Calculated band gap and ionisation energy for films with (110) faces

Calculated band gap and ionisation energy for 6 films with (110) faces. Method PBE0@PBE, program GPAW. Relaxation was done separately, with LDA.

| crystal | crystal structure | film | band gap (eV) | ionisation energy (eV) |
|---|---|---|---|---|
| CsCl(110) | – | 8 Å, Cs at the surface | 6.3 | 6.81 |
| Si4SO7(110) | – | 12 Å, S at the surface | 5.2 | 8.33 |
| Ta2O5(110) | Cmmm | 11.0 Å | 5.0 | 8.08 |
| SiC(110) | zinc blende | 4.6 Å, H-capped | 4.4 | 6.26 |
| BaS(110) | rock salt | 17.8 Å | 3.4 | 4.87 |
| ZnGeAs2(110) | I-42d | 7.9 Å | 1.6 | 5.62 |

Crystals with a higher ionisation energy mostly have a larger band gap as well. Si4SO7(110) and CsCl(110) go against the trend. Ionisation energy: 8.33 eV and 6.81 eV. Band gap: 5.2 eV and 6.3 eV, so the band gap of Si4SO7(110) is smaller. Of all entries, Si4SO7(110) has the highest ionisation energy and BaS(110) the lowest (8.33 eV and 4.87 eV).